### Crystals of space group Pmn2_1 that contain silicon and their calculated density of states near the Fermi level, density and mean nearest-neighbour distance

We consider 14 crystals of space group Pmn2_1 that contain silicon. Their density of states near the Fermi level, density and mean nearest-neighbour distance were calculated at the PBEsol level with VASP 6.6.1 and are listed in the table.

```
crystal   DOS within 0.2 eV of the Fermi level (states/eV per atom)  density (g/cm³)  mean nearest-neighbour distance (Å)
NiIrSi2                                                        0.17            9.693                               2.3468
TiNiSiGe                                                       0.33            6.407                               2.4095
Ag2SiSn                                                        0.37            7.815                               2.6895
PdIrSi2                                                        0.18           10.291                               2.3955
NiIrSiGe                                                       0.18           10.585                               2.3652
Pt2SiGe                                                        0.23           13.122                               2.4576
Mn2SiB                                                         0.55            6.167                               2.1251
PdIrSiGe                                                       0.19           11.111                               2.4329
HfTiSi2                                                        0.27            7.516                               2.5132
Zr2SiAs                                                        0.44            6.612                               2.6599
TaNiSiGe                                                       0.67            9.841                               2.4114
ZrVSi2                                                         0.67            5.465                               2.4918
HfNiSi2                                                        0.29            8.831                               2.4384
ZrRuSi2                                                        0.51            6.888                               2.5174
```

The density and the density of states near the Fermi level broadly move in opposite directions: a higher density usually goes with a lower density of states near the Fermi level. An example that departs from the trend is TaNiSiGe. Its density of 9.841 g/cm³ lies above the 6.407 g/cm³ of TiNiSiGe, yet its density of states near the Fermi level is higher: 0.67 states/eV per atom against 0.33 states/eV per atom. A mean density of 6.322 g/cm³ is found for the 3 crystals that contain zirconium, compared with 9.216 g/cm³ for the rest. Of all entries, Pt2SiGe shows the highest density and ZrVSi2 the lowest, at 13.122 g/cm³ and 5.465 g/cm³ respectively.